### Point defects in crystals that contain zinc: maximum shift of a host atom, outward shift of the neighbours and density of states near the Fermi level

This table collects 8 point defects in crystals that contain zinc together with their maximum shift of a host atom, outward shift of the neighbours and density of states near the Fermi level. The values come from calculations with PBE, run in Quantum ESPRESSO.

| crystal | crystal structure | defect | max. shift of a host atom (Å) | mean outward shift of neighbours (Å) | DOS within 0.4 eV of the Fermi level (states/eV per atom) |
|---|---|---|---|---|---|
| Zn5Cd | P-6m2 | Cd vacancy, cell of 23 atoms | 0.1 | -0.07 | 0.29 |
| LiZn2Au | Heusler | Au-on-Li antisite, cell of 32 atoms | 0.1 | 0.00 | 0.27 |
| Zn | hcp | Zn vacancy, cell of 35 atoms | 0.2 | -0.09 | 0.22 |
| Ti4ZnSiC2 | P-6m2 | Ti vacancy (site 1 of 2), cell of 31 atoms | 0.1 | 0.08 | 0.58 |
| Na2TaZnO4 | P-6m2 | Na-on-Zn antisite, cell of 32 atoms | 0.2 | 0.17 | 0.11 |
| Li2VZnO4 | P-6m2 | Li vacancy, cell of 31 atoms | 0.2 | 0.08 | 0.12 |
| ZnAu | CsCl type | Au vacancy, cell of 31 atoms | 0.1 | -0.08 | 0.25 |
| Ti2Zn | I4/mmm | Zn vacancy, cell of 26 atoms | 0.1 | -0.01 | 0.94 |

Crystals with a higher density of states near the Fermi level mostly have a smaller maximum shift of a host atom. The density of states near the Fermi level runs from 0.11 states/eV per atom for the Na-on-Zn antisite in Na2TaZnO4 up to 0.94 states/eV per atom for the Zn vacancy in Ti2Zn.